**Calculated band gaps for crystals that contain nitrogen**

For 14 crystals that contain nitrogen, the band gaps given here come from revPBE calculations run in Quantum ESPRESSO 7.5. Structures used here come from an earlier relaxation with PBEsol. Mean atomic masses are taken from the formulas, not from the calculations. The band gaps here come from revPBE, which usually gives smaller values than measurement.

```
crystal,mean atomic mass (u),band gap (eV)
ZrHfMo2N4 (Pmm2),64.7,0.000
YSc2InN4 (R3m),43.7,0.809
WN (P6_3/mmc),98.9,0.000
Sc3Al3In2N8 (C2/m),34.8,1.250
Sc2InN3 (Immm),41.1,1.217
Ta5CN4 (R-3m),97.3,0.000
WN (zinc blende),98.9,0.000
YSc2InN4 (I4/mmm),43.7,0.706
Ge2SiN4 (Cc),32.8,2.733
Y2Si3N4O3 (P-42_1m),30.5,2.992
Al3P2N (Imm2),26.2,0.399
WN (WC type),98.9,0.000
ZrHfMo2N4 (C2),64.7,0.000
YAl2GaN4 (P-42m),33.6,1.965
```

The mean band gap is 0.000 eV for the 3 crystals that contain tungsten and 1.097 eV for all others. As a rule, though not strictly, the band gap falls as the mean atomic mass rises in this table. Compare Sc3Al3In2N8 with Al3P2N: the mean atomic mass is 34.8 u against 26.2 u, while the band gap is 1.250 eV against 0.399 eV, so the band gap of Sc3Al3In2N8 is larger despite its higher mean atomic mass.